Density of states near the Fermi level and work function of films that contain tungsten

The following table contains calculated values: the density of states near the Fermi level and work function of 10 films that contain tungsten, obtained with PBEsol in PySCF 2.15.1. The geometries entering these calculations come from an earlier relaxation with PBE.

```
crystal        crystal structure                     film  DOS within 0.2 eV of the Fermi level (states/eV per atom)  work function (eV)
W2MoSi6(001)                   –   10 Å, W at the surface                                                      0.496                5.07
TaWMoSi6(001)                  –  10 Å, Ta at the surface                                                      0.447                5.00
WMoSi4(010)                 Cmmm                   11.8 Å                                                      0.415                4.60
NbW(010)                    Cmmm                   20.5 Å                                                      0.761                4.88
W3Si4Ge2(010)               Fmm2                   13.9 Å                                                      0.537                4.48
NbWMoSi6(001)                  –  10 Å, Nb at the surface                                                      0.483                4.88
ReW(010)                       –   9 Å, Re at the surface                                                      1.066                5.23
W3Mo(0001)                  R-3m                    5.5 Å                                                      0.952                4.24
RuReW2(010)                    –   9 Å, Ru at the surface                                                      1.285                5.20
WMo(100)                    Cmmm                    6.3 Å                                                      1.236                4.13
```

RuReW2(010) shows the highest density of states near the Fermi level in the table (1.285 states/eV per atom), while the lowest belongs to WMoSi4(010) (0.415 states/eV per atom). For this set, the work function and the density of states near the Fermi level appear to be unrelated. Averaged over the 5 crystals that contain silicon, the density of states near the Fermi level is 0.476 states/eV per atom. For the remaining crystals the mean is 1.060 states/eV per atom.